This table covers 13 crystals of space group Cm. Listed are band gaps, calculated at the HSE06@PBE level with GPAW. Geometries come from an earlier relaxation with PBEsol. Mean atomic mass is taken from the formula and is not an output of the calculations.

```
crystal      mean atomic mass (u)  band gap (eV)
Al3InAs3N                   54.32          1.121
Ge5Te3S2                    81.01          0.720
Zn2Al3GaO8                  29.24          4.276
Al4GaIn2BN8                 33.13          3.181
PtSn3Se7S                   94.67          0.779
Ge5Te4S                     90.56          0.672
Si3Ge3Sn2                   67.45          0.697
Ga4In2As3P3                 68.85          1.317
AlInBN3                     32.44          2.928
Al2GaIn3Sb6                 99.89          0.674
Cs2IBrO6                    56.86          4.441
Al7As2P3N2                  32.83          1.647
CsSrCl3                     65.38          6.412
```

Of all entries, CsSrCl3 shows the largest band gap and Ge5Te4S the smallest: 6.412 eV against 0.672 eV. Band gap generally runs against mean atomic mass: crystals whose mean atomic mass is higher mostly have a smaller band gap. CsSrCl3 and AlInBN3 do not fit this pattern. Mean atomic mass is higher for CsSrCl3 (65.38 u against 32.44 u), while its band gap is larger (6.412 eV against 2.928 eV). Averaged over the 3 crystals that contain germanium, band gap is 0.696 eV. Over the other crystals it is 2.678 eV.

Whether each of these crystals can actually be made is not settled by calculations of this kind. Some of them exist only on paper.